### The Young's modulus, band gap, Poisson's ratio and volume per atom of crystals that contain magnesium

None of the values in this table are measured. The Young's modulus, band gap, Poisson's ratio and volume per atom of these 11 crystals that contain magnesium come from rev-vdW-DF2 calculations carried out in VASP.

| crystal | structure | Young's modulus (GPa) | band gap (eV) | Poisson's ratio | volume per atom (Å³) |
|---|---|---|---|---|---|
| MgS | rock salt | 134.70 | 2.777 | 0.210 | 17.556 |
| MgI2 | CdI2 type | 26.20 | 3.408 | 0.256 | 34.172 |
| Sr2MgS3 | P-3m1 | 84.03 | 2.406 | 0.260 | 23.729 |
| Mg3I5Cl | P31m | 24.87 | 3.542 | 0.262 | 32.660 |
| MgCl2 | R-3m | 34.38 | 5.406 | 0.263 | 22.149 |
| Mg3ZnI8 | P-3m1 | 25.71 | 2.102 | 0.266 | 33.633 |
| Mg3ICl5 | P31m | 26.66 | 4.542 | 0.267 | 24.934 |
| MgPb2S3 | P-3m1 | 83.07 | 0.424 | 0.282 | 23.394 |
| MgZn3I8 | P-3m1 | 25.21 | 1.847 | 0.289 | 32.528 |
| Mg2CdSnO4 | Pm | 102.05 | 0.559 | 0.329 | 12.927 |
| MgC2 | rutile | 74.00 | 2.524 | 0.349 | 12.696 |

If we sort the table by volume per atom, MgI2 comes out on top with 34.172 Å³ and MgC2 at the bottom with 12.696 Å³. Compare volume per atom and Young's modulus and you find that the larger the volume per atom, the lower the Young's modulus, in most but not all cases. A counterexample is MgS, which has a larger volume per atom than MgC2 (17.556 Å³ against 12.696 Å³) and still a Young's modulus that is higher (134.70 GPa against 74.00 GPa). The 5 crystals that contain iodine have a mean volume per atom of 31.585 Å³. For the others the mean is 18.742 Å³.